**Results for crystals of two elements (transverse speed of sound, density and longitudinal speed of sound)**

What follows are calculated transverse speed of sound, density and longitudinal speed of sound for 15 crystals of two elements. I did the calculations in the unnamed code at the r2SCAN level.

```
crystal	structure	transverse speed of sound (km/s)	density (g/cm³)	longitudinal speed of sound (km/s)
Ru2W	P-3m1	2.6	14.6	5.492
Si5Ge	C2/m	4.8	2.9	7.964
CoMo2	I4/mcm	3.5	10.0	6.614
Lu2Se3	Immm	2.1	7.1	3.583
NiSi	Pnma	3.9	6.1	7.081
Lu2O3	P-4m2	2.3	9.0	4.623
VAg3	P4/mmm	2.0	9.3	4.096
Nb2C	CdI2 type	3.7	7.8	6.926
Si7Ge	P-43m	5.0	2.7	8.197
LuNi2	cubic Laves	2.3	11.3	4.438
YPb3	Cu3Au type	1.0	10.3	2.556
MgS	wurtzite	3.2	2.1	6.526
ZnPt3	Cu3Au type	2.0	18.3	4.284
GaPt3	Cu3Au type	2.2	18.2	4.429
InBi	zinc blende	1.5	7.0	2.881
```

As far as I can see, longitudinal speed of sound and transverse speed of sound tend to rise together here. I'd point out ZnPt3 and Lu2Se3 as a counterexample. ZnPt3 has a longitudinal speed of sound of 4.284 km/s and Lu2Se3 one of 3.583 km/s, while their transverse speeds of sound are 2.0 km/s and 2.1 km/s, so the transverse speed of sound of ZnPt3 is lower. I averaged the longitudinal speed of sound separately: 7.747 km/s for the 3 crystals that contain silicon, and 4.704 km/s for the rest.